## Calculated minimum direct gaps for crystals that contain gallium

The values in this table are minimum direct gaps for 9 crystals that contain gallium, calculated in VASP at the r2SCAN level. All structures used here come from an earlier relaxation with PBE. The mean atomic mass is listed for reference. It is fixed by the formula rather than computed.

\begin{tabular}{lrr}
\hline
crystal & mean atomic mass (u) & minimum direct gap (eV) \\
\hline
AlGa3Sb2As2 (Pmm2) & 79 & 0.30 \\
AlGaInAs3 (Cm) & 73 & 0.68 \\
YGa4N5 (Immm) & 44 & 0.93 \\
GaInN2 (R-3m) & 53 & 0.98 \\
Ga6AsP5 (P3m1) & 54 & 1.29 \\
Ga6AsP5 (Pmm2) & 54 & 1.73 \\
YSc2GaN4 (R3m) & 38 & 1.90 \\
Sc2GaInN4 (P2/m) & 41 & 2.29 \\
Al2GaInO6 (P-3m1) & 33 & 3.24 \\
\hline
\end{tabular}

The mean atomic mass and the minimum direct gap broadly run in opposite directions here. A higher mean atomic mass usually means a smaller minimum direct gap, though not in every case. Ga6AsP5 (Pmm2) goes against this. Its mean atomic mass is higher than that of YGa4N5 (54 u against 44 u), yet its minimum direct gap is larger (1.73 eV against 0.93 eV). If you take only the 4 crystals that contain arsenic, their mean minimum direct gap is 1.00 eV. For the others it is 1.87 eV.